The table lists 10 nitrogen vacancies with their maximum shift of a host atom, outward shift of the neighbours and defect formation energy, calculated with LDA in VASP.

| crystal | crystal structure | defect | max. shift of a host atom (Å) | mean outward shift of neighbours (Å) | defect formation energy (eV) |
|---|---|---|---|---|---|
| Si2GeN4 | Pm | N vacancy (site 1 of 8), cell of 27 atoms | 0.429 | −0.11 | 4.6 |
| Al7GaN8 | Cm | N vacancy (site 8 of 8), cell of 31 atoms | 0.082 | −0.04 | 6.3 |
| HfSi2N4 | Pm | N vacancy (site 2 of 8), cell of 27 atoms | 0.453 | −0.04 | 3.8 |
| Ti4ZnSnN2 | P-6m2 | N vacancy, cell of 31 atoms | 0.049 | 0.04 | 5.3 |
| ZrHfN2 | P-3m1 | N vacancy (next to 6 Zr), cell of 31 atoms | 0.042 | 0.04 | 4.2 |
| NbAlN2 | R-3m | N vacancy, cell of 27 atoms | 0.066 | 0.05 | 3.7 |
| YScN2 | C2/m | N vacancy (next to 2 Sc and 4 Y), cell of 23 atoms | 0.128 | 0.06 | 3.9 |
| ZrHfTiN3 | P3m1 | N vacancy (next to 3 Ti and 3 Zr), cell of 23 atoms | 0.098 | 0.07 | 3.7 |
| YSc5N6 | C2/m | N vacancy (next to 6 Sc), cell of 35 atoms | 0.104 | 0.09 | 3.8 |
| InAlN2 | I-42d | N vacancy, cell of 31 atoms | 0.188 | 0.19 | 3.7 |

In this set, the maximum shift of a host atom and the defect formation energy appear unrelated. Of all entries, the maximum shift of a host atom is largest for the N vacancy in HfSi2N4, at 0.453 Å, and smallest for the N vacancy in ZrHfN2, at 0.042 Å.

Neutral defects are assumed throughout. The energies are referred to exchange of atoms with the pure elements.